For 12 crystals that contain indium, the volume per atom and density were calculated with PBEsol using Quantum ESPRESSO 7.5. The results are given below. The mean atomic mass is derived from the formula of each crystal and is not a calculated quantity.

| crystal | volume per atom (Å³) | mean atomic mass (u) | density (g/cm³) |
|---|---|---|---|
| In5BiSb4 (R3m) | 35.30 | 127.0 | 5.98 |
| AlIn3SbAs3 (P3m1) | 28.32 | 89.7 | 5.26 |
| Ga3InSb2As2 (Cm) | 26.87 | 89.7 | 5.54 |
| In2TeC (R3m) | 24.32 | 92.3 | 6.30 |
| Al2GaInAs3P (Amm2) | 23.41 | 61.8 | 4.38 |
| Ti2InTlS6 (Pmm2) | 22.58 | 60.7 | 4.47 |
| InBAs2 (P-4m2) | 20.08 | 68.9 | 5.70 |
| InAg (WC type) | 19.82 | 111.3 | 9.33 |
| InBP2 (R3m) | 17.83 | 46.9 | 4.37 |
| InBAsN (P3m1) | 14.78 | 53.6 | 6.03 |
| In3Si6N11 (P4bm) | 11.59 | 33.4 | 4.78 |
| Zn3AlInO6 (R3m) | 11.43 | 39.4 | 5.73 |

The largest volume per atom in the table belongs to In5BiSb4, at 35.30 Å³. The smallest volume per atom belongs to Zn3AlInO6, at 11.43 Å³. Crystals with a larger volume per atom tend to have a higher mean atomic mass.

The tendency does not hold for Al2GaInAs3P and InAg. The volume per atom of Al2GaInAs3P is larger, 23.41 Å³ against 19.82 Å³, but its mean atomic mass, 61.8 u, is lower than that of InAg, 111.3 u. The volume per atom of InBAs2 (20.08 Å³) is close to that of InAg (19.82 Å³), whereas the mean atomic mass differs markedly, at 68.9 u and 111.3 u.